The table gives the volume per atom and density of 7 crystals of space group P6_3/mmc, all of which I computed at the PBE level using VASP.

\begin{tabular}{lrr}
\hline
crystal & volume per atom (Å³) & density (g/cm³) \\
\hline
Sc3Zr & 24.10 & 3.9 \\
AlSbSe3 & 27.50 & 4.7 \\
DyMgF & 21.62 & 5.3 \\
Cd2TeO & 21.90 & 7.0 \\
TaV3 & 15.14 & 9.2 \\
HgMo3 & 16.89 & 12.0 \\
TmOsH & 14.21 & 14.0 \\
\hline
\end{tabular}

In terms of volume per atom, AlSbSe3 (27.50 Å³) and TmOsH (14.21 Å³) mark the two ends of the set. In general, the density is lower where the volume per atom is larger, although the trend is not strict.

An exception: AlSbSe3 has a larger volume per atom than Sc3Zr (27.50 Å³ against 24.10 Å³), yet its density of 4.7 g/cm³ is higher than the 3.9 g/cm³ of Sc3Zr. Although AlSbSe3 has the larger volume per atom, it is the denser of the two, because its atoms are heavier on average: 77.1 u against 56.5 u for Sc3Zr. Since density is the mean atomic mass divided by the volume per atom, this mass difference fully accounts for the result.